Mean nearest-neighbour distance, lattice parameter c, minimum optical phonon frequency and density calculated for crystals of space group C2/c that contain carbon

This table reports the mean nearest-neighbour distance, lattice parameter c, minimum optical phonon frequency and density of 6 crystals of space group C2/c that contain carbon, calculated with PBEsol using VASP.

| crystal | mean nearest-neighbour distance (Å) | c (Å) | min. optical phonon at Γ (cm⁻¹) | density (g/cm³) |
|---|---|---|---|---|
| MgC2 | 1.598 | 7.09 | 109.2 | 2.2 |
| Li2CO3 | 1.492 | 6.14 | 91.2 | 2.1 |
| CaC2 | 1.687 | 7.30 | 88.2 | 2.3 |
| SrC2 | 1.751 | 7.73 | 54.4 | 3.3 |
| CsLuC2O6 | 1.547 | 7.47 | 32.2 | 4.7 |
| CO2 | 1.373 | 7.26 | -138.5 | 3.2 |

- There is a general tendency for the minimum optical phonon frequency to be lower where the density is higher.
- This does not hold for MgC2 compared with Li2CO3. With a higher density, 2.2 g/cm³ versus 2.1 g/cm³, MgC2 nonetheless has a higher minimum optical phonon frequency, 109.2 cm⁻¹ versus 91.2 cm⁻¹.
- Each step down the group in MgC2 109.2 cm⁻¹, CaC2 88.2 cm⁻¹, SrC2 54.4 cm⁻¹ is accompanied by a decrease in the minimum optical phonon frequency.
- The lowest minimum optical phonon frequency is found for CO2 (-138.5 cm⁻¹), the highest minimum optical phonon frequency for MgC2 (109.2 cm⁻¹).
- On average, crystals that contain oxygen (3 of them) show a minimum optical phonon frequency of -5.0 cm⁻¹, and the others one of 83.9 cm⁻¹.

By convention, the phonon frequencies below report imaginary modes as negative numbers, and these mark the structure as unstable in this form.